Calculated densities of 12 crystals that contain molybdenum are given below. Method: PBE. Program: the unnamed code. Mean atomic mass is fixed by the formula and is not a calculated quantity.

| crystal | structure | mean atomic mass (u) | density (g/cm³) |
|---|---|---|---|
| NaMoH4 | P6/mmm | 20.50 | 4.1 |
| RuMoB4 | F-43m | 40.04 | 4.6 |
| Nb3MoTe8 | P-6m2 | 116.29 | 6.8 |
| Mo2Ge | antifluorite | 88.18 | 8.3 |
| CrMo3Ge8 | P4/mmm | 76.74 | 8.5 |
| MoSe | NiAs type | 87.46 | 8.7 |
| Mo3H | P-6m2 | 72.21 | 8.9 |
| GaMo | P4/mmm | 82.84 | 9.0 |
| Mo2Sn | Immm | 103.54 | 9.6 |
| Ru2Mo | P-62m | 99.36 | 11.4 |
| W2Mo | rutile | 154.54 | 12.8 |
| W7Mo | Im-3m | 172.85 | 17.9 |

Of the crystals listed, W7Mo has the highest density and NaMoH4 the lowest. In most cases, the higher the density, the higher the mean atomic mass. Against the tendency: density 9.0 g/cm³ for GaMo and 6.8 g/cm³ for Nb3MoTe8, mean atomic mass 82.84 u and 116.29 u. The mean atomic mass of GaMo is thus lower despite its higher density. Larger volume per atom makes Nb3MoTe8 less dense than GaMo: 28.4 Å³ against 15.3 Å³. This outweighs the heavier atoms of Nb3MoTe8, since density is mean atomic mass over volume per atom. The same departure occurs for Mo3H relative to Mo2Ge: with density at 8.9 g/cm³ against 8.3 g/cm³, the mean atomic mass of Mo3H is lower, at 72.21 u against 88.18 u. Mo2Ge is less dense than Mo3H although its atoms are heavier. Its volume per atom is 17.6 Å³, against 13.4 Å³ for Mo3H. Since density is mean atomic mass divided by volume per atom, this accounts for the difference.